**Computed Fermi velocity, density and volume per atom for crystals of space group R3m that contain bismuth**

Values for Fermi velocity, density and volume per atom of 8 crystals of space group R3m that contain bismuth come from PBEsol calculations run in GPAW.

| crystal | mean Fermi velocity (×10⁵ m/s) | density (g/cm³) | volume per atom (Å³) |
|---|---|---|---|
| BiSe3 | 6.262 | 7.515 | 24.6 |
| LaLuBiSb | 6.217 | 8.637 | 31.0 |
| AuBiSeS | 6.066 | 9.681 | 22.2 |
| LaLuBiAs | 5.859 | 8.744 | 28.4 |
| SiPbBi2 | 5.826 | 8.021 | 33.8 |
| HgSnBi2 | 5.642 | 8.144 | 37.6 |
| LaLuBiP | 5.401 | 8.430 | 27.3 |
| CuBiSe2 | 4.246 | 6.883 | 26.0 |

The volume per atom says little about the Fermi velocity here. At 37.6 Å³, the volume per atom of HgSnBi2 is the largest here. The volume per atom of AuBiSeS, 22.2 Å³, is the smallest.